Crystals of space group Imm2: Young's modulus, mean nearest-neighbour distance and transverse speed of sound

The 12 crystals of space group Imm2 in the following table are characterised by their Young's modulus, mean nearest-neighbour distance and transverse speed of sound, each value being the result of a calculation with PBEsol in GPAW 26.7.0.

```
crystal    Young's modulus (GPa)  mean nearest-neighbour distance (Å)  transverse speed of sound (km/s)
Zn2BeS3                    108.7                                 2.18                             3.361
TaNbCS                     415.6                                 2.32                             4.114
Al2InAsP2                   97.7                                 2.42                             3.220
Al5As4P                    102.9                                 2.43                             3.429
Ga5SbAs4                    96.8                                 2.48                             2.705
Al5SbAs4                    93.5                                 2.48                             3.098
TaNbP2                     301.9                                 2.51                             3.649
SiSn                        88.6                                 2.54                             2.779
Mg3TeSeS                    38.0                                 2.56                             2.090
ZnCd2Te3                    45.6                                 2.68                             1.721
Na5LiS3                     41.5                                 2.69                             2.964
TaNbBi2                    132.4                                 2.85                             1.974
```

A tendency can be seen between the two properties, in that a larger mean nearest-neighbour distance usually comes with a lower transverse speed of sound. A departure from this tendency is seen for TaNbP2 and Al2InAsP2. Of the two, TaNbP2 has the larger mean nearest-neighbour distance, 2.51 Å compared with 2.42 Å, whereas its transverse speed of sound, 3.649 km/s, is higher than the 3.220 km/s of Al2InAsP2. The comparison of Na5LiS3 with Ga5SbAs4 also runs against the trend. With a mean nearest-neighbour distance of 2.69 Å, Na5LiS3 exceeds the 2.48 Å of Ga5SbAs4 and thus has the larger mean nearest-neighbour distance, but its transverse speed of sound (2.964 km/s) is higher than the value of 2.705 km/s obtained for Ga5SbAs4.